Surface energy, density of states near the Fermi level and mean nearest-neighbour distance of films with (11-20) faces

Calculated values of surface energy, density of states near the Fermi level and mean nearest-neighbour distance for 9 films with (11-20) faces follow. Method: PBEsol. Program: Quantum ESPRESSO.

| crystal | crystal structure | film | surface energy (J/m²) | DOS within 0.2 eV of the Fermi level (states/eV per atom) | mean nearest-neighbour distance (Å) |
|---|---|---|---|---|---|
| Zr4AlPb(11-20) | P-6m2 | 5.0 Å | 1.503 | 1.4 | 2.89 |
| ZrHfRu2Sb2(11-20) | R3m | 4.4 Å | 1.573 | 0.9 | 2.48 |
| Sc2V(11-20) | P-6m2 | 7.0 Å | 1.623 | 1.2 | 2.76 |
| NbSiC2(11-20) | R3m | 4.8 Å | 1.990 | 0.3 | 1.89 |
| FePd(11-20) | R-3m | 8.0 Å | 2.024 | 0.8 | 2.53 |
| WMoN2(11-20) | P-6m2 | 7.1 Å | 2.258 | 0.6 | 2.10 |
| ZrNbN2(11-20) | P-6m2 | 9.1 Å | 2.686 | 0.6 | 2.13 |
| NiCuRu2(11-20) | R-3m | 6.5 Å | 2.697 | 1.3 | 2.47 |
| Ti2CO(11-20) | R-3m | 9.0 Å | 2.838 | 0.4 | 2.06 |

- The highest density of states near the Fermi level belongs to Zr4AlPb(11-20) (1.4 states/eV per atom), the lowest density of states near the Fermi level to NbSiC2(11-20) (0.3 states/eV per atom).
- As a rule, the density of states near the Fermi level is higher where the mean nearest-neighbour distance is larger.
- Against this, FePd(11-20) has a larger mean nearest-neighbour distance than NiCuRu2(11-20) (2.53 Å against 2.47 Å) but a lower density of states near the Fermi level (0.8 states/eV per atom against 1.3 states/eV per atom).